Calculated lattice parameter a and formation energy of crystals of the CsCl type

Here we collect 8 crystals of the CsCl type together with their lattice parameter a and formation energy. Every value was calculated with PET-OMAD-S, using UPET 0.3.1.

| crystal | a (Å) | formation energy (eV/atom) |
|---|---|---|
| AgSn | 3.47 | 0.06 |
| MgAu | 3.25 | -0.59 |
| AlAg | 3.18 | 0.00 |
| BaS | 3.78 | -1.94 |
| LaCu | 3.58 | -0.21 |
| NbCu | 3.09 | 0.21 |
| LaAg | 3.77 | -0.34 |
| LaAu | 3.73 | -0.85 |

The lattice parameter a and the formation energy tend to move in opposite directions: crystals with a larger lattice parameter a usually have a lower formation energy. One exception: LaCu has a larger lattice parameter a than MgAu (3.58 Å against 3.25 Å), while its formation energy is higher (-0.21 eV/atom against -0.59 eV/atom).